Below you find the mean nearest-neighbour distance and surface energy for 11 films with (100) faces that contain iridium. The numbers are calculated values. We used SevenNet-l3i5 in SevenNet 0.13.0.

| crystal | crystal structure | film | mean nearest-neighbour distance (Å) | surface energy (J/m²) |
|---|---|---|---|---|
| Ir3RuO8(100) | Cmmm | 9.5 Å | 1.9536 | 1.235 |
| Co2PtIr(100) | I-4m2 | 7.3 Å | 2.5021 | 2.623 |
| IrSnO4(100) | Cmmm | 10.0 Å | 2.0033 | 1.349 |
| CoIrRu2(100) | I4/mmm | 7.4 Å | 2.6130 | 2.854 |
| TiIrO4(100) | I-4m2 | 5.8 Å | 1.9067 | 0.673 |
| CoNiIrSi6(100) | I4mm | 7.7 Å | 2.3212 | 1.313 |
| Co4Ir(100) | C2/m | 7.3 Å | 2.4188 | 2.498 |
| RhIr3(100) | I4/mmm | 5.7 Å | 2.7185 | 2.307 |
| CoIrSi2(100) | P2_1 | 9.2 Å | 2.2977 | 1.645 |
| IrO2(100) | rutile | 9.0 Å | 1.9587 | 1.739 |
| Ni2Ir3(100) | C2/m | 11.3 Å | 2.5620 | 2.553 |

The surface energy spans a range from 0.673 J/m² for TiIrO4(100) to 2.854 J/m² for CoIrRu2(100). Compare the mean nearest-neighbour distance with the surface energy. On the whole, a larger mean nearest-neighbour distance comes with a higher surface energy. Take CoNiIrSi6(100) and IrO2(100). The mean nearest-neighbour distance of CoNiIrSi6(100) is larger, 2.3212 Å against 1.9587 Å. But its surface energy is lower, 1.313 J/m² against 1.739 J/m².